The band gap and effective hole mass of crystals that contain aluminium

The table below gives the band gap and effective hole mass of 16 crystals that contain aluminium, calculated with r2SCAN in the unnamed code. Keep in mind that the structures were not relaxed with the same method: the relaxation was done with PBEsol. The mean atomic mass in the table is not a calculated result. It follows directly from the chemical formula.

| crystal | band gap (eV) | mean atomic mass (u) | hole mass (mₑ) |
|---|---|---|---|
| Sc2Al2SiO8 (C2/m) | 4.4 | 23.1 | 1.900 |
| AlGa2BN4 (P3m1) | 3.3 | 29.2 | 0.623 |
| NbAlO4 (Pnc2) | 3.6 | 30.6 | 2.021 |
| AlGa2BP4 (P3m1) | 0.9 | 37.6 | 0.321 |
| Al2AsP (R3m) | 1.7 | 40.0 | 0.308 |
| LaAl2BiO6 (P4/nbm) | 3.4 | 49.8 | 1.036 |
| Al2GaIn2P5 (R3m) | 1.5 | 50.8 | 0.286 |
| Al2InAsP2 (P3m1) | 1.7 | 50.9 | 0.286 |
| Al4Ga4As5P3 (Pm) | 1.5 | 53.4 | 0.276 |
| AlGa5As3P3 (Cm) | 1.5 | 57.8 | 0.208 |
| Al3Ga2InAs5P (Cm) | 1.5 | 61.7 | 0.206 |
| Al5In2Sb4AsP2 (Cm) | 0.9 | 70.6 | 0.289 |
| AlGa4SbAs4 (Cm) | 0.8 | 72.7 | 0.150 |
| AlIn2SbP2 (Imm2) | 0.8 | 73.4 | 0.176 |
| Al3Ga5InSb3As6 (P31m) | 0.5 | 75.5 | 0.134 |
| Al2In4Sb3P3 (Cm) | 0.5 | 81.0 | 0.153 |

If we sort the table by effective hole mass, NbAlO4 comes out on top with 2.021 mₑ and Al3Ga5InSb3As6 at the bottom with 0.134 mₑ. As a rule, the crystals with a higher mean atomic mass have a smaller effective hole mass, though the rule is not strict. A counterexample is Al5In2Sb4AsP2, which has a higher mean atomic mass than Al4Ga4As5P3 (70.6 u against 53.4 u) and still an effective hole mass that is larger (0.289 mₑ against 0.276 mₑ). LaAl2BiO6 and AlGa2BP4 form another exception. LaAl2BiO6 has the higher mean atomic mass (49.8 u against 37.6 u), yet its effective hole mass is larger, with 1.036 mₑ compared with 0.321 mₑ for AlGa2BP4. The mean effective hole mass is 1.652 mₑ for the 3 crystals that contain oxygen and 0.263 mₑ for all the others.